Defect formation energy and maximum gap near the Fermi level of nitrogen vacancies in crystals that contain nitrogen

The rows hold 9 nitrogen vacancies in crystals that contain nitrogen. Their defect formation energy and maximum gap near the Fermi level are calculated values, obtained with PBEsol in VASP.

```
crystal,crystal structure,defect,defect formation energy (eV),max. gap near the Fermi level (eV)
ZnSnN2,R3m,"N vacancy (next to 1 Sn and 3 Zn), cell of 27 atoms",0.03,0.41
SiGeSnN4,Cc,"N vacancy (site 1 of 4), cell of 27 atoms",2.07,0.72
YSc2N3,P2/m,"N vacancy (site 3 of 4), cell of 23 atoms",3.51,0.32
AlGa4InN6,P3m1,"N vacancy (site 4 of 6), cell of 35 atoms",3.82,1.06
Al2GaB3N6,Cm,"N vacancy (next to 2 Al and 2 B), cell of 35 atoms",4.10,1.51
GaAl3N4,Cm,"N vacancy (site 2 of 4), −2.25% biaxial strain in the (001) plane, cell of 31 atoms",4.95,1.97
CsCN,Amm2,"N vacancy, cell of 35 atoms",5.46,2.24
Al5GaN6,P31m,"N vacancy (site 3 of 3), cell of 35 atoms",5.47,2.64
BN,Cmc2_1,"N vacancy, −3% biaxial strain in the (10-10) plane, cell of 31 atoms",7.63,3.42
```

The largest maximum gap near the Fermi level belongs to the N vacancy in BN (3.42 eV), and the smallest maximum gap near the Fermi level to the N vacancy in YSc2N3 (0.32 eV). Defect formation energy and maximum gap near the Fermi level go together, as a rule. A higher defect formation energy mostly comes with a larger maximum gap near the Fermi level. The N vacancy in YSc2N3 and the N vacancy in ZnSnN2 go against this. The N vacancy in YSc2N3 has the higher defect formation energy (3.51 eV against 0.03 eV) but the smaller maximum gap near the Fermi level (0.32 eV against 0.41 eV). Defects are treated as neutral. Atoms are exchanged with the pure elements, and the energies refer to that.